The table below lists the maximum zone-centre phonon frequency without LO shift and c-axis Drude plasma energy of 12 crystals of the CdI2 type, all calculated with PBEsol in the unnamed plane-wave code.

```
crystal	max. phonon at Γ, no LO shift (cm⁻¹)	c-axis Drude plasma energy (eV)
NbRe2	238	8.266
W2Mo	231	7.976
TaMo2	232	7.934
Ta2Nb	171	7.357
AgW2	183	6.076
Cu2Ir	256	5.986
Cu2Ru	246	5.637
Hf2N	519	4.578
Zr2N	509	4.270
Ti2N	593	4.258
Nb2C	632	3.242
Ag2F	257	2.623
```

As a rule, though not without exceptions, the crystals whose maximum zone-centre phonon frequency without LO shift is higher are those whose c-axis Drude plasma energy is lower. Not every pair follows this rule. With 238 cm⁻¹ against 171 cm⁻¹, NbRe2 has a higher maximum zone-centre phonon frequency without LO shift than Ta2Nb, but its c-axis Drude plasma energy is higher: 8.266 eV compared with 7.357 eV. The series Ti2N 593 cm⁻¹, Zr2N 509 cm⁻¹, Hf2N 519 cm⁻¹ differs only in one element, taken from successive rows of the same group, and its maximum zone-centre phonon frequency without LO shift changes direction along the way.